## Crystals of four elements: calculated density, minimum optical phonon frequency and maximum zone-centre phonon frequency without LO shift

Calculations with PET-OMat-S in UPET yielded the density, minimum optical phonon frequency and maximum zone-centre phonon frequency without LO shift of 10 crystals of four elements, which are listed below.

| crystal | density (g/cm³) | min. optical phonon at Γ (cm⁻¹) | max. phonon at Γ, no LO shift (cm⁻¹) |
|---|---|---|---|
| MnFe2BiO6 (R3) | 6.57 | -470.3 | 591.0 |
| LiNd2AgAs4 (P-4m2) | 6.80 | -110.5 | 343.9 |
| MgMn3Cu2O8 (R-3m) | 4.93 | -81.5 | 569.9 |
| CsRbSn2Cl6 (P4/mmm) | 3.13 | -34.8 | 224.1 |
| BaCaMg4Sb4 (P2/m) | 4.07 | 61.1 | 256.1 |
| TaCoRuMo (Pmmm) | 12.51 | 69.2 | 232.8 |
| Ti2TaNbW4 (P2/m) | 13.77 | 75.2 | 255.8 |
| CuAuPdSn (P3m1) | 10.50 | 85.1 | 223.8 |
| Zr2InCoNi (Cmmm) | 8.00 | 95.2 | 238.0 |
| LiAlC2O6 (R-3) | 2.84 | 204.7 | 1412.0 |

The highest minimum optical phonon frequency in the table is that of LiAlC2O6, at 204.7 cm⁻¹, whereas MnFe2BiO6, at -470.3 cm⁻¹, has the lowest. The minimum optical phonon frequency and the maximum zone-centre phonon frequency without LO shift appear to be unrelated in this table. Where a phonon frequency in the table is negative, it stands for an imaginary frequency. This implies that the structure is unstable in the form in which it was computed.